**Calculated Fermi velocity, density, minimum optical phonon frequency and volume per atom of crystals with the fluorite structure**

The following 7 crystals with the fluorite structure were calculated with PBEsol, using SIESTA 5.4.2. For each crystal the table shows the Fermi velocity, density, minimum optical phonon frequency and volume per atom.

| crystal | mean Fermi velocity (×10⁵ m/s) | density (g/cm³) | min. optical phonon at Γ (cm⁻¹) | volume per atom (Å³) |
|---|---|---|---|---|
| TiH2 | 1.96 | 3.94 | 1170 | 7.012 |
| NbH2 | 5.57 | 6.80 | 1122 | 7.724 |
| ZrH2 | 2.63 | 5.72 | 1099 | 9.022 |
| CoSi2 | 7.54 | 5.05 | 348 | 12.617 |
| ZrSe2 | 3.35 | 5.94 | 130 | 23.208 |
| AuSn2 | 9.76 | 9.56 | 106 | 25.163 |
| AuSb2 | 11.20 | 9.20 | 100 | 26.488 |

If you sort by volume per atom, the crystals come out in the reverse of their order by minimum optical phonon frequency, every one of them. Of all the crystals listed, TiH2 has the highest minimum optical phonon frequency, at 1170 cm⁻¹. The lowest value belongs to AuSb2, at 100 cm⁻¹.